# Mean nearest-neighbour distance, surface energy and work function of films with (001) faces that contain sulfur

The table below lists the mean nearest-neighbour distance, surface energy and work function of 8 films with (001) faces that contain sulfur, calculated with PBE in the unnamed plane-wave code.

```
crystal       crystal structure    film  mean nearest-neighbour distance (Å)  surface energy (J/m²)  work function (eV)
RuS2(001)                  Pnnm   3.6 Å                                 2.21                   0.90                5.33
TaTeS(001)                F-43m   5.3 Å                                 2.54                   0.32                4.68
CoMo2S4(001)               C2/m   5.4 Å                                 2.23                   1.59                5.08
GaMo4S8(001)              F-43m  14.7 Å                                 2.33                   0.37                5.05
YbS(001)              rock salt  14.1 Å                                 2.76                   0.54                2.64
Pb3Se2S(001)               Immm   6.5 Å                                 2.98                   0.50                4.48
NbPS(001)                  Immm   6.0 Å                                 2.45                   1.31                5.06
S(001)                     Cmmm   7.7 Å                                 2.36                   0.03                4.73
```

At the top of the range in mean nearest-neighbour distance sits Pb3Se2S(001) with 2.98 Å, and at the bottom RuS2(001) with 2.21 Å. As a rule, the work function tends to be smaller where the mean nearest-neighbour distance is larger. Against the tendency, the work function of Pb3Se2S(001) is larger than that of YbS(001) (4.48 eV against 2.64 eV), even though Pb3Se2S(001) has the larger mean nearest-neighbour distance (2.98 Å against 2.76 Å).